# Table of maximum atomic spin moments for crystals of space group Cm that contain nickel

I ran r2SCAN calculations in the unnamed plane-wave code for 6 crystals of space group Cm that contain nickel, and the table gives the maximum atomic spin moments that came out of them. The geometries were fixed in advance by a relaxation with PBE, and these calculations used them as they were. The mean atomic mass is not a result of the calculations. It follows from the formula.

| crystal | max. spin moment of an atom (μB) | mean atomic mass (u) |
|---|---|---|
| MnFe4Ni11 | 3.5 | 58 |
| Nb3Co5Ni3 | 1.5 | 68 |
| FeCoNi4B6 | 1.5 | 35 |
| Nb3Co3Ni5 | 1.3 | 68 |
| FeNiPt | 3.2 | 103 |
| Fe2CoNi2 | 3.0 | 58 |

The maximum atomic spin moment ranges from 1.3 μB for Nb3Co3Ni5 to 3.5 μB for MnFe4Ni11. As far as this table goes, the maximum atomic spin moment does not follow the mean atomic mass in any recognisable way.